Using PBEsol as implemented in VASP, the work function and mean nearest-neighbour distance of 11 films that contain silicon were calculated. The results are shown below.

| crystal | crystal structure | film | work function (eV) | mean nearest-neighbour distance (Å) |
|---|---|---|---|---|
| ZrTiSi2(100) | – | 7 Å, Ti at the surface | 3.789 | 2.49 |
| TiVSi2(010) | Cmmm | 6.3 Å | 3.910 | 2.51 |
| TiNbSi4(001) | C2/m | 14.3 Å | 4.460 | 2.48 |
| TiNiSi(100) | Pnma | 9.1 Å | 4.755 | 2.36 |
| NiRuSi2(110) | – | 8 Å, Ru at the surface | 4.787 | 2.41 |
| Al3Ni2Si(100) | – | 13 Å, Si at the surface | 4.798 | 2.47 |
| Ir3SiGe2(001) | – | 9 Å, Si at the surface | 4.800 | 2.41 |
| NiPtSiGe(110) | Pmm2 | 4.7 Å | 4.875 | 2.33 |
| Ni2Si(100) | Pnma | 4.9 Å | 4.881 | 2.28 |
| VCo2MoSi2(100) | Pmn2_1 | 5.3 Å | 4.894 | 2.30 |
| NiSi(100) | Pmmn | 7.4 Å | 4.958 | 2.30 |

Crystals with a larger work function mostly have a smaller mean nearest-neighbour distance. Not every pair follows the pattern. For Al3Ni2Si(100) and TiNiSi(100), the work functions are 4.798 eV and 4.755 eV, so Al3Ni2Si(100) has the larger work function, yet the mean nearest-neighbour distances are 2.47 Å and 2.36 Å, and the mean nearest-neighbour distance of Al3Ni2Si(100) is the larger one. The mean nearest-neighbour distance is largest for TiVSi2(010) and smallest for Ni2Si(100), with values of 2.51 Å and 2.28 Å.